Table of volume per atom and band gap: crystals of space group R3

For 11 crystals of space group R3, the table shows volume per atom and band gap. These are results of PBEsol calculations run in VASP.

```
crystal,volume per atom (Å³),band gap (eV)
CrAlMo4N6,9.317,0.0
KNaNb2O6,12.575,2.2
HfAl2SnO6,10.592,2.7
Si5Ge7,21.479,0.2
MgTiIn2S6,20.327,0.9
Si3C,14.505,0.5
Si14GeSn,18.780,0.0
Li2Nb2Te3O3,18.182,0.0
LuAlGa2S6,19.141,1.3
Ge4P5N3,13.901,0.0
AlIn5N6,14.512,0.3
```

The smallest volume per atom is that of CrAlMo4N6, 9.317 Å³. The largest is that of Si5Ge7, 21.479 Å³. The band gap and the volume per atom show no obvious connection here. Among the crystals, the 3 that contain nitrogen average 12.577 Å³ in volume per atom. The others average 16.948 Å³.